## Estimated Vickers hardnesses across crystals of space group P-43m

Let's look at 16 crystals of space group P-43m. We use UPET with PET-OMAD-S to calculate their estimated Vickers hardnesses, and the table sums them up. The formula alone fixes the mean atomic mass, so that column needs no calculation.

```
crystal   mean atomic mass (u)  estimated Vickers hardness (GPa)
AlB3N4                   14.43                                34
GeC7                     19.59                                45
Al3GaP4                  34.32                                 7
Al4AsP3                  34.47                                 6
Ga3BN4                   34.50                                19
Si7Sn                    39.41                                 6
AlB3As4                  44.89                                11
Ga4AsP3                  55.84                                 6
Si3Ge5                   55.93                                 7
GaAl3As4                 56.29                                 6
GaIn3N4                  58.78                                 9
Ga4SbAs3                 78.18                                 5
In4AsP3                  78.39                                 5
In4As3P                  89.38                                 4
AlIn3Sb4                107.31                                 3
GaIn3Sb4                112.65                                 3
```

The table shows a clear tendency. Crystals whose mean atomic mass is higher mostly have an estimated Vickers hardness that is lower. Not every pair follows it. GaIn3N4 has a mean atomic mass of 58.78 u and Al4AsP3 one of 34.47 u, but the estimated Vickers hardness of GaIn3N4 is 9 GPa, which is higher than the 6 GPa of Al4AsP3.